Calculated lattice parameter c and volume per atom of crystals of space group P31m that contain arsenic

For 10 crystals of space group P31m that contain arsenic I calculated the lattice parameter c and volume per atom with PET-OMat-S, using UPET 0.3.1, and the following table sets out the results.

```
crystal,c (Å),volume per atom (Å³)
Al3In3SbAs3P2,6.90,26.4
Ga3B2SbAs3N3,5.72,15.3
Al6As5P,6.59,23.1
Al5InAs6,6.72,24.4
AlGa5As6,6.68,23.8
Ca6As3BrCl2,7.43,31.1
Al3In3SbAs2P3,6.90,25.9
Ga6As3PN2,6.20,18.7
B6As2PN3,5.00,9.5
Al5GaAs2N4,5.58,14.4
```

Of the crystals in the table, Ca6As3BrCl2 has the largest volume per atom (31.1 Å³) and B6As2PN3 the smallest (9.5 Å³). Broadly, I see lattice parameter c and volume per atom rising and falling together here, in the sense that a larger lattice parameter c tends to come with a larger volume per atom. If I average the volume per atom over the 4 crystals that contain nitrogen, I get 14.5 Å³. For the rest the mean is 25.8 Å³.